# Density, formation energy, maximum zone-centre phonon frequency without LO shift and minimum optical phonon frequency of crystals that contain aluminium

We calculated the density, formation energy, maximum zone-centre phonon frequency without LO shift and minimum optical phonon frequency of 9 crystals that contain aluminium with PET-OMat-S in UPET 0.3.1. The results are collected in the table below.

```
crystal,structure,density (g/cm³),formation energy (eV/atom),"max. phonon at Γ, no LO shift (cm⁻¹)",min. optical phonon at Γ (cm⁻¹)
Hf8Al4CN3,P-3m1,10.28,-1.0117,621.9,34.53
TiAlIn4As5P,Cm,4.77,-0.2550,313.6,42.72
AlGa2In3As6,C2,5.00,-0.2895,316.9,54.63
Al3SbP2,P3m1,3.10,-0.3938,416.9,57.95
Al4Ni5Cu,P4/mmm,6.52,-0.5325,353.2,92.50
Ti2AlC,P6_3/mmc,3.99,-0.7358,649.5,92.76
Al5BP6,Cm,2.40,-0.5044,602.7,114.29
AlNiAgPt,F-43m,11.10,-0.3353,232.2,120.86
AlNiPt,I4mm,11.76,-0.6405,322.1,126.08
```

The maximum zone-centre phonon frequency without LO shift is highest for Ti2AlC, at 649.5 cm⁻¹, and lowest for AlNiAgPt, at 232.2 cm⁻¹. When the crystals are compared by formation energy, those with a higher formation energy mostly have a lower maximum zone-centre phonon frequency without LO shift. Compare Al3SbP2 and AlNiPt. Al3SbP2 has the higher formation energy, -0.3938 eV/atom against -0.6405 eV/atom. Its maximum zone-centre phonon frequency without LO shift, however, is higher: 416.9 cm⁻¹ against 322.1 cm⁻¹. For the 3 crystals that contain nickel, the mean maximum zone-centre phonon frequency without LO shift is 302.5 cm⁻¹, compared with 486.9 cm⁻¹ for the others.